Calculated maximum instantaneous d-shell moment and maximum lasting d-shell moment for elemental crystals

For 9 elemental crystals, the maximum instantaneous d-shell moment and maximum lasting d-shell moment were calculated with PBEsol+DMFT, using w2dynamics, and the results are collected in the following table. The calculations use structures that had previously been relaxed with PBEsol. The calculations assume a paramagnet at 600 K.

| crystal | max. instantaneous moment of a d shell (μB) | max. lasting moment of a d shell (μB) |
|---|---|---|
| Fe (bcc) | 2.270 | 1.63 |
| Co (fcc) | 1.575 | 0.61 |
| Fe (hcp) | 1.847 | 0.31 |
| Ni (R-3m) | 1.041 | 0.33 |
| Co (hcp) | 1.579 | 0.63 |
| Ni (fcc) | 1.039 | 0.31 |
| Fe (fcc) | 1.908 | 0.59 |
| Mn (bcc) | 2.203 | 1.01 |
| Pd (hcp) | 0.732 | 0.14 |

The maximum instantaneous d-shell moment ranges from 0.732 μB for Pd to 2.270 μB for Fe (bcc). As the maximum lasting d-shell moment increases, the maximum instantaneous d-shell moment mostly increases too. Not every pair follows this pattern. For Co (fcc) the maximum lasting d-shell moment is 0.61 μB and for Fe (hcp) it is 0.31 μB, so Co (fcc) has the larger maximum lasting d-shell moment, yet the maximum instantaneous d-shell moment of Co (fcc), 1.575 μB, is smaller than the 1.847 μB of Fe (hcp).